The table lists the longitudinal speed of sound, Young's modulus and Poisson's ratio of 13 crystals of 5 elements, calculated with PET-OMAD-S in UPET.

```
crystal         structure  longitudinal speed of sound (km/s)  Young's modulus (GPa)  Poisson's ratio
Al2B4Sb2AsP3           Cm                                 6.6                  150.4             0.25
Ba2AlGaSi2H2           Cm                                 4.7                   87.8             0.20
TiRuMo2CN            Imm2                                 6.7                  290.6             0.29
TiZnCuAgS4            I-4                                 4.9                   55.3             0.38
ZnHgSnSeS3             P1                                 3.2                   43.7             0.26
ZnBeGeSnP4            I-4                                 5.8                  114.6             0.25
Ca4Li4SbAs2P         Fmm2                                 4.9                   66.2             0.23
Si4GeSnPbC5            Cm                                 6.6                  199.0             0.27
Al3Ga6InSb2P12         C2                                 5.0                   72.0             0.31
Al4Ga4Sb6PN         I-42m                                 4.5                   74.7             0.29
Al3Ga3Sb2As3P          Cm                                 4.9                   88.2             0.26
ZrHfTi2Si2Ge2          Pm                                 5.8                  201.7             0.25
MgTiAlInN4           P3m1                                 7.4                  177.5             0.32
```

The Young's modulus ranges from 43.7 GPa for ZnHgSnSeS3 to 290.6 GPa for TiRuMo2CN. The Young's modulus generally follows the longitudinal speed of sound: a higher longitudinal speed of sound mostly comes with a higher Young's modulus.

TiZnCuAgS4 has a higher longitudinal speed of sound than Al4Ga4Sb6PN (4.9 km/s against 4.5 km/s), yet its Young's modulus is lower: 55.3 GPa against 74.7 GPa. The Young's modulus of Al2B4Sb2AsP3 is 150.4 GPa and that of TiRuMo2CN is 290.6 GPa, although their longitudinal speed of sound is nearly the same: 6.6 km/s against 6.7 km/s.